Below are the density of states near the Fermi level, density, mean nearest-neighbour distance and formation energy of 7 crystals of space group R3m that contain tin. Each value was computed with PBEsol in VASP.

```
crystal     DOS within 0.2 eV of the Fermi level (states/eV per atom)  density (g/cm³)  mean nearest-neighbour distance (Å)  formation energy (eV/atom)
AgAu4PdSn2                                                      0.304            14.26                                 2.81                      -0.128
Mn2Pt2SnSb                                                      0.417            10.73                                 2.64                      -0.297
ZnSnBi2                                                         0.160             7.40                                 2.77                       0.113
ZnSnSb2                                                         0.132             5.74                                 2.68                       0.005
ZnSnAs2                                                         0.073             5.54                                 2.50                      -0.116
SiSn3                                                           0.072             5.15                                 2.66                       0.114
Si3Ge3Sn4                                                       0.122             4.90                                 2.53                       0.125
```

Sorted by density, the crystals fall roughly into the same order by density of states near the Fermi level. A higher density usually comes with a higher density of states near the Fermi level. Compare AgAu4PdSn2 (density 14.26 g/cm³, density of states near the Fermi level 0.304 states/eV per atom) with Mn2Pt2SnSb (density 10.73 g/cm³, density of states near the Fermi level 0.417 states/eV per atom). The density is higher for AgAu4PdSn2, but the density of states near the Fermi level is lower, contrary to the tendency.

In the series ZnSnAs2 0.073 states/eV per atom, ZnSnSb2 0.132 states/eV per atom, ZnSnBi2 0.160 states/eV per atom, one element is replaced at each step by the next element down its group, and the density of states near the Fermi level increases every time. Of the crystals listed, Mn2Pt2SnSb has the highest density of states near the Fermi level, 0.417 states/eV per atom, and SiSn3 has the lowest, 0.072 states/eV per atom.